Computed mean nearest-neighbour distance, density and formation energy for crystals that contain boron

We used VASP with PBE to calculate the mean nearest-neighbour distance, density and formation energy of 12 crystals that contain boron. The table shows the values. The column for mean atomic mass is derived from the formula alone.

```
crystal,structure,mean atomic mass (u),mean nearest-neighbour distance (Å),density (g/cm³),formation energy (eV/atom)
BaMgB8,Pmn2_1,24.8,1.906,3.81,-0.0470
FePdB2,Pmc2_1,46.0,1.969,8.28,-0.1181
GaBSb2,P3m1,81.0,2.408,5.65,0.2965
CrMoB8,C2/m,23.4,1.832,4.87,-0.2202
NaBF4,Cmcm,18.3,1.571,2.41,-2.9424
TaMoB4,P-6m2,53.4,1.948,9.31,-0.5430
Al3BSb3As,R3m,66.5,2.476,4.31,0.0200
In2B2SbN3,Cm,51.9,1.740,5.27,0.1667
In4BSb5,Cm,107.9,2.646,5.57,0.0865
InB5Sb5As,Cm,71.0,2.275,5.91,0.4228
YAl4BN6,P3m1,24.3,1.853,3.67,-1.0548
CrCoB8,C2/m,19.7,1.788,4.40,-0.1355
```

Where the mean atomic mass is higher, the formation energy is usually higher too. Compare TaMoB4 and BaMgB8. The mean atomic mass is 53.4 u for TaMoB4 and 24.8 u for BaMgB8. The formation energy of TaMoB4, -0.5430 eV/atom, is nevertheless lower than that of BaMgB8, -0.0470 eV/atom.

The formation energy is highest for InB5Sb5As and lowest for NaBF4. For the 5 crystals that contain antimony, the mean formation energy is 0.1985 eV/atom, against -0.7230 eV/atom for the rest.